Table 1 gives calculated values of mean nearest-neighbour distance and lattice parameter c for 8 crystals of space group P-3c1 that contain oxygen. The calculations used MACE-MPA-0 and were run in MACE 0.3.16. The mean atomic mass requires no calculation beyond the formula of each crystal.

```
crystal     mean atomic mass (u)  mean nearest-neighbour distance (Å)   c (Å)
CaAl2Si2O8                 21.40                               1.7109  14.986
MgSc2Si2O8                 22.95                               1.7272  14.679
CaSc2Si2O8                 24.17                               1.7494  15.628
Mg4As2O9                   26.07                               1.9039  13.767
CaGa2Si2O8                 27.98                               1.7230  15.229
BaSc2Si2O8                 31.65                               1.7783  16.587
CaIn2Si2O8                 34.91                               1.7566  15.651
Ta2Fe4O9                   48.62                               2.0208  14.487
```

Within this table, the lattice parameter c and the mean nearest-neighbour distance show no evident correlation. Moving one element down its group gives the series CaAl2Si2O8 14.986 Å, CaGa2Si2O8 15.229 Å, CaIn2Si2O8 15.651 Å. The lattice parameter c goes up with each step.

BaSc2Si2O8 shows the largest lattice parameter c in the table, with 16.587 Å. Mg4As2O9 lies at the other end, with 13.767 Å. Averaged over the 3 crystals that contain scandium, the lattice parameter c is 15.631 Å. For the rest of the table the mean is 14.824 Å.